Here we collect the volume per atom and basal-plane product of resistivity and mean free path of 14 crystals that contain silicon. The values come from calculations with r2SCAN, run in the unnamed code. The mean atomic mass is not a calculated result. It follows from the formula.

\begin{tabular}{lrrrr}
\hline
crystal & structure & volume per atom (Å³) & basal-plane product of resistivity and mean free path (×10⁻¹⁶ Ω m²) & mean atomic mass (u) \\
\hline
BaZnSi & P6\_3/mmc & 26.895 & 45.5 & 77 \\
Zr2Si & I4/mcm & 19.396 & 28.2 & 70 \\
Ni2Pt2SiGe & P4mm & 13.109 & 26.5 & 101 \\
LaRh2Si2 & I4/mmm & 17.615 & 19.2 & 80 \\
Pt2Si & I4/mmm & 15.448 & 17.3 & 139 \\
HfNiRuSi2 & I-4m2 & 14.252 & 16.2 & 79 \\
VWSi4 & P4/mmm & 12.987 & 16.2 & 58 \\
NbSi2C3 & P3m1 & 11.651 & 15.9 & 31 \\
Zr2Ti2SiGe & P4mm & 18.182 & 13.9 & 63 \\
TaNbSi2 & P-6m2 & 20.741 & 12.7 & 83 \\
YAl2Si2 & P-3m1 & 20.023 & 12.5 & 40 \\
ZrWSi2 & P-6m2 & 17.330 & 10.0 & 83 \\
NbSiC2 & P-4m2 & 12.376 & 8.9 & 36 \\
Pt2Si3 & P-3m1 & 15.993 & 8.1 & 95 \\
\hline
\end{tabular}

The volume per atom and the basal-plane product of resistivity and mean free path appear unrelated in this table. The basal-plane product of resistivity and mean free path is largest for BaZnSi, at 45.5 ×10⁻¹⁶ Ω m². It is smallest for Pt2Si3, at 8.1 ×10⁻¹⁶ Ω m². The calculations say nothing about whether these crystals can be made. Some of them exist only on paper.